**Crystals of space group P-6m2 that contain chlorine: band gap, formation energy and volume per atom**

This table covers 7 crystals of space group P-6m2 that contain chlorine. Their band gap, formation energy and volume per atom were calculated with PBE using GPAW 26.7.0.

```
crystal	band gap (eV)	formation energy (eV/atom)	volume per atom (Å³)
KBa2PCl2	1.379	-1.7122	35.3
RbBa2PCl2	1.297	-1.7141	36.6
CsBa2PCl2	1.262	-1.7194	38.1
KSr2AsCl2	0.573	-1.7005	32.6
NaSr2AsCl2	0.197	-1.6157	30.4
KMoAsCl2	0.000	-0.8200	27.5
KGeAsCl2	0.000	-0.7433	30.2
```

Replacing one element by the next in its group lowers the band gap at each step: KBa2PCl2 1.379 eV, RbBa2PCl2 1.297 eV, CsBa2PCl2 1.262 eV. A larger band gap goes, on the whole, with a larger volume per atom. KBa2PCl2 runs against this tendency: its band gap of 1.379 eV is larger than that of CsBa2PCl2 (1.262 eV), yet its volume per atom, 35.3 Å³, is smaller than the 38.1 Å³ of CsBa2PCl2. The 3 crystals that contain phosphorus have a mean band gap of 1.313 eV. The others average 0.193 eV.